Computed mean nearest-neighbour distance, elastic constant C12 and density for crystals of four elements

The mean nearest-neighbour distance, elastic constant C12 and density of the 8 crystals of four elements in the following table are calculated values, obtained with MACE-MPA-0 as implemented in MACE 0.3.16.

| crystal | mean nearest-neighbour distance (Å) | C12 (GPa) | density (g/cm³) |
|---|---|---|---|
| Ti4In2SiO (P-3m1) | 2.461 | 88.36 | 5.982 |
| BaSrBi5Sb (P4/mmm) | 3.572 | 39.49 | 8.694 |
| HfTaPb2O6 (P4/mmm) | 2.221 | 99.47 | 10.290 |
| Ba2Zr2Te3Se3 (P-6m2) | 2.986 | 28.88 | 5.532 |
| Hf2Ta3V2C7 (R3m) | 2.200 | 171.21 | 11.776 |
| Nb2MoCN2 (I4/mmm) | 2.122 | 307.43 | 7.930 |
| BaCaSn2O6 (Fm-3m) | 2.235 | 80.22 | 6.028 |
| RbAlGeO4 (P6_3) | 1.954 | 30.65 | 3.534 |

- In general, a higher density goes along with a higher elastic constant C12 in this set.
- BaSrBi5Sb and Ti4In2SiO go against this: BaSrBi5Sb has the higher density of the two (8.694 g/cm³ against 5.982 g/cm³), yet its elastic constant C12 is lower (39.49 GPa against 88.36 GPa).
- For the 3 crystals that contain barium, the mean elastic constant C12 comes to 49.53 GPa, and for the others to 139.42 GPa.